## Crystals of space group R3m and their calculated elastic constant C44 and elastic constant C33

For 11 crystals of space group R3m, the elastic constant C44 and elastic constant C33 given below were obtained from MACE-MPA-0 calculations performed in MACE.

\begin{tabular}{lrr}
\hline
crystal & C44 (GPa) & C33 (GPa) \\
\hline
Ti3NbCN3 & 190.8 & 444.8 \\
Ti7NbC4 & 49.1 & 273.8 \\
AlIn4N5 & 44.3 & 250.4 \\
Fe4CoNi3 & 43.1 & 304.3 \\
Si9C & 41.3 & 183.2 \\
Ga5As2P3 & 36.1 & 143.7 \\
CuSiAsS & 26.4 & 132.5 \\
GaInSbN & 23.1 & 103.0 \\
GaTlP2 & 20.5 & 131.3 \\
Al3In2As3N2 & 20.4 & 147.4 \\
InBAsN & 12.2 & 142.8 \\
\hline
\end{tabular}

Crystals with a higher elastic constant C33 tend to have a higher elastic constant C44. Comparing Al3In2As3N2 with CuSiAsS gives a counterexample. The elastic constant C33 of Al3In2As3N2 (147.4 GPa) exceeds that of CuSiAsS (132.5 GPa), while the elastic constant C44 of Al3In2As3N2 (20.4 GPa) is lower than that of CuSiAsS (26.4 GPa). A mean elastic constant C44 of 93.7 GPa is found for the 3 crystals that contain carbon, against 28.3 GPa for the rest.